# Table of volume per atom, net spin moment per atom and formation energy for crystals of four elements

For 7 crystals of four elements, the table gives the volume per atom, net spin moment per atom and formation energy as we calculate them with optB88-vdW, using SIESTA.

```json
[
  {"crystal": "Ba2LaRuO6", "structure": "R-3", "volume per atom (Å³)": 15.96, "net moment per atom (μB)": 0.300, "formation energy (eV/atom)": -2.79},
  {"crystal": "MgV2ZnF10", "structure": "C2", "volume per atom (Å³)": 12.58, "net moment per atom (μB)": 0.286, "formation energy (eV/atom)": -3.13},
  {"crystal": "Sr2LaRuO6", "structure": "R-3", "volume per atom (Å³)": 15.03, "net moment per atom (μB)": 0.300, "formation energy (eV/atom)": -2.76},
  {"crystal": "Ti2IBr2Cl3", "structure": "Pm", "volume per atom (Å³)": 27.43, "net moment per atom (μB)": 0.000, "formation energy (eV/atom)": -1.78},
  {"crystal": "Hf2TiNbO8", "structure": "Cmm2", "volume per atom (Å³)": 12.04, "net moment per atom (μB)": 0.083, "formation energy (eV/atom)": -3.47},
  {"crystal": "Ti2I2BrCl3", "structure": "Pm", "volume per atom (Å³)": 29.20, "net moment per atom (μB)": 0.000, "formation energy (eV/atom)": -1.72},
  {"crystal": "TiNbV2O8", "structure": "Immm", "volume per atom (Å³)": 10.72, "net moment per atom (μB)": 0.250, "formation energy (eV/atom)": -2.93}
]
```

The formation energy ranges from -3.47 eV/atom for Hf2TiNbO8 to -1.72 eV/atom for Ti2I2BrCl3. We see volume per atom and formation energy move together in most rows: a crystal with a larger volume per atom usually has a higher formation energy. The tendency does not hold for Ba2LaRuO6 and Sr2LaRuO6. Although Ba2LaRuO6 has the larger volume per atom of the two, 15.96 Å³ against 15.03 Å³, its formation energy of -2.79 eV/atom is lower than the -2.76 eV/atom of Sr2LaRuO6.